Using SIESTA and PBEsol+D3, the transverse speed of sound and shear modulus were calculated for 15 crystals that contain gallium, as listed in the table below.

| crystal | transverse speed of sound (km/s) | shear modulus (GPa) |
|---|---|---|
| MgGaInSe4 (R3m) | 1.5 | 10.61 |
| AlGaTl2Se4 (I-42m) | 1.7 | 19.83 |
| GaTlSe2 (I4/mcm) | 1.7 | 19.88 |
| GaAlSb2 (P3m1) | 2.5 | 29.95 |
| Ga3InAs4 (P-43m) | 2.6 | 37.36 |
| Ga2SbP (P-4m2) | 2.8 | 39.06 |
| Ga3AlAs4 (P-43m) | 2.9 | 41.74 |
| GaAs (zinc blende) | 2.8 | 42.67 |
| GaP (zinc blende) | 3.5 | 49.84 |
| Ga3BAs4 (P-43m) | 3.1 | 51.62 |
| MgGaInO4 (R3m) | 3.2 | 57.34 |
| AlGaIn2O6 (P-6m2) | 3.6 | 79.49 |
| ZnGa2O4 (spinel) | 3.6 | 81.06 |
| GaN (zinc blende) | 4.0 | 100.24 |
| GaAlN2 (P3m1) | 4.9 | 112.66 |

The highest shear modulus belongs to GaAlN2, and the lowest to MgGaInSe4. The transverse speed of sound mostly rises along with the shear modulus.

GaAs and Ga3AlAs4 go against this: GaAs has a shear modulus of 42.67 GPa and Ga3AlAs4 one of 41.74 GPa, but the transverse speed of sound is 2.8 km/s for GaAs and 2.9 km/s for Ga3AlAs4, so that of GaAs is lower. In the series GaN 100.24 GPa, GaP 49.84 GPa, GaAs 42.67 GPa, only one element changes, moving down its group, and the shear modulus goes down at every step.